## Lattice parameter a and formation energy across a set of crystals of space group P-6m2

Listed below are lattice parameter a and formation energy of 8 crystals of space group P-6m2. Every value was calculated with PW91 using Quantum ESPRESSO 7.5.

```
crystal     a (Å)  formation energy (eV/atom)
ZrTaC2      3.218                     -0.6897
TaInS2      3.330                     -0.9033
CsSr2AsCl2  4.461                     -1.7363
ZrHfC2      3.355                     -0.8019
ZrMoC2      3.128                     -0.4568
ZrWC2       3.124                     -0.4530
TaNbC2      3.056                     -0.2333
ScTaS2      3.348                     -0.9991
```

At the top of the range, TaNbC2 reaches a formation energy of -0.2333 eV/atom. At the bottom stands CsSr2AsCl2 with -1.7363 eV/atom. A tendency is clear: where the lattice parameter a is larger, the formation energy is mostly lower. ZrHfC2 runs against this: its lattice parameter a is larger than that of TaInS2 (3.355 Å against 3.330 Å), yet its formation energy, -0.8019 eV/atom, is higher than the -0.9033 eV/atom of TaInS2. On average, the formation energy is -0.5269 eV/atom for the 5 crystals that contain carbon and -1.2129 eV/atom for the others.